For 10 crystals of space group C2/m, the longitudinal speed of sound, transverse speed of sound and minimum optical phonon frequency were calculated with MACE-MPA-0+D3(BJ) in MACE. The values are collected in the following table.

| crystal | longitudinal speed of sound (km/s) | transverse speed of sound (km/s) | min. optical phonon at Γ (cm⁻¹) |
|---|---|---|---|
| Sc5InN6 | 8.9 | 5.411 | 130.1 |
| ScAlO3 | 8.8 | 4.803 | 131.5 |
| Mg4ZrTiO8 | 8.2 | 4.356 | 60.2 |
| LaSc4InN6 | 7.4 | 4.331 | 97.5 |
| MgTiO3 | 8.2 | 4.317 | 124.5 |
| MgSiO3 | 8.6 | 4.285 | 165.0 |
| YAl2Cu3O6 | 6.7 | 3.474 | 44.9 |
| Ca2TaBiO6 | 5.6 | 2.762 | −56.6 |
| LaAlAg2O4 | 5.1 | 2.395 | 75.5 |
| K2LaLuTe4 | 3.0 | 1.762 | 51.1 |

The highest minimum optical phonon frequency in the table belongs to MgSiO3 (165.0 cm⁻¹), the lowest to Ca2TaBiO6 (−56.6 cm⁻¹). A crystal with a higher minimum optical phonon frequency usually also has a higher longitudinal speed of sound, with some exceptions. MgSiO3 and Sc5InN6 run against this tendency. MgSiO3 has the higher minimum optical phonon frequency of the two (165.0 cm⁻¹ and 130.1 cm⁻¹), while its longitudinal speed of sound is lower (8.6 km/s and 8.9 km/s). The table reports imaginary frequencies with a negative sign. Where one appears, the structure is unstable in its present form.